Here we collect calculated band gaps for 9 crystals that contain magnesium. The calculations used HSE06@PBE and were run in GPAW. Before these calculations, the structures were relaxed with a different method, PBE. Unlike the other columns, the mean atomic mass follows from the chemical formula and needs no calculation.

```
crystal	structure	mean atomic mass (u)	band gap (eV)
Mg4ZnO5	Immm	24.3	5.0
Ba2MgWO6	Fm-3m	57.9	4.6
Mg2ZnO3	P-6m2	27.0	3.5
MgSO	R3	24.1	3.3
MgZnO2	P4/mmm	30.4	3.3
MgTe	zinc blende	76.0	3.1
Mg3ZnGe2Sn2N8	P1	39.6	2.5
MgZn2CdTe4	Pm	97.2	1.9
Mg2Hg2TeSe2S	Pm	95.9	0.8
```

Crystals with a larger band gap mostly have a lower mean atomic mass, though this is a tendency and not a strict rule. Ba2MgWO6 and MgSO go against this trend. Ba2MgWO6 has the larger band gap of the two (4.6 eV against 3.3 eV), yet its mean atomic mass (57.9 u) is higher than that of MgSO (24.1 u).

Averaged over the 5 crystals that contain oxygen, the band gap is 3.9 eV. For the remaining crystals the mean is 2.1 eV. Of all the crystals listed, Mg4ZnO5 has the largest band gap, at 5.0 eV. The smallest value belongs to Mg2Hg2TeSe2S, at 0.8 eV.